**Films with (11-20) faces that contain antimony: calculated electron affinity and ionisation energy**

Below are 10 films with (11-20) faces that contain antimony. For each one, VASP 6.6.1 calculations at the HSE06 level give the electron affinity and ionisation energy shown. The structures come from an earlier relaxation with PBE, not with the method used here.

| crystal | crystal structure | film | electron affinity (eV) | ionisation energy (eV) |
|---|---|---|---|---|
| Al2InSb2As(11-20) | P3m1 | 6.6 Å | 4.58 | 5.4 |
| Al4SbAs3(11-20) | R3m | 10.4 Å | 4.29 | 5.5 |
| SrSb2O6(11-20) | P-31m | 5.4 Å | 3.95 | 7.8 |
| In4SbAsP2(11-20) | – | 9 Å, As at the surface | 3.94 | 5.3 |
| AlGa2SbAs2(11-20) | P3m1 | 8.4 Å | 3.77 | 5.3 |
| AlBSbAs(11-20) | R3m | 3.9 Å | 3.75 | 5.7 |
| AlIn2SbAs2(11-20) | P3m1 | 8.7 Å | 3.74 | 5.3 |
| Ga2InSbAs2(11-20) | P3m1 | 8.6 Å | 3.73 | 5.2 |
| InSb(11-20) | wurtzite | 9.4 Å | 3.62 | 5.1 |
| AlInBiSb(11-20) | R3m | 4.6 Å | 3.52 | 5.1 |

Sort the table by electron affinity, and the ionisation energy mostly increases along with it. The tendency breaks for Al2InSb2As(11-20) and SrSb2O6(11-20). With 4.58 eV against 3.95 eV, the electron affinity of Al2InSb2As(11-20) is larger, yet its ionisation energy (5.4 eV) is lower than that of SrSb2O6(11-20) (7.8 eV). Split the table into the 6 crystals that contain indium and the rest. The mean ionisation energy is 5.2 eV in the first group and 6.1 eV in the second.